We calculated the density, volume per atom, formation energy and lattice parameter c of 6 crystals of space group C2/m that contain selenium. The calculations used PET-OMAD-S+D3(BJ) and were run in UPET 0.3.1.

\begin{tabular}{lrrrr}
\hline
crystal & density (g/cm³) & volume per atom (Å³) & formation energy (eV/atom) & c (Å) \\
\hline
MoSeS & 6.53 & 17.6 & -0.8951 & 5.48 \\
Sb4Te3Se3 & 6.75 & 27.2 & -0.1782 & 7.06 \\
BiSbTeSe2 & 7.51 & 27.3 & -0.2394 & 7.13 \\
BiSbTe2Se & 7.64 & 28.9 & -0.2397 & 7.21 \\
WMoSe4 & 8.79 & 18.7 & -0.6371 & 5.60 \\
WSeS & 9.18 & 17.8 & -0.7994 & 5.49 \\
\hline
\end{tabular}

The lattice parameter c ranges from 5.48 Å for MoSeS to 7.21 Å for BiSbTe2Se. The volume per atom and the lattice parameter c rank the crystals in the same order throughout.